For 6 crystals that contain titanium we calculated the effective electron mass and mean nearest-neighbour distance with mBEEF in VASP, and the table collects the results. The mean atomic mass is just the formula's atomic masses averaged, so it is not an output of the calculations.

\begin{tabular}{lrrr}
\hline
crystal & electron mass (mₑ) & mean atomic mass (u) & mean nearest-neighbour distance (Å) \\
\hline
TiRhAs (half-Heusler) & 0.605 & 75 & 2.52 \\
SrTiO3 (I4/mcm) & 0.640 & 37 & 2.11 \\
SrCaTi2O6 (I-42m) & 0.813 & 32 & 2.07 \\
MgZrTiO5 (Cmc2\_1) & 2.531 & 30 & 1.94 \\
TiO2 (I4\_1/amd) & 0.655 & 27 & 1.93 \\
TiSiO4 (F-43m) & 3.479 & 23 & 1.64 \\
\hline
\end{tabular}

Of all the crystals here, TiRhAs has the largest mean nearest-neighbour distance, at 2.52 Å, and TiSiO4 has the smallest, at 1.64 Å. Every crystal holds the same place in the ranking by mean nearest-neighbour distance as in the ranking by mean atomic mass.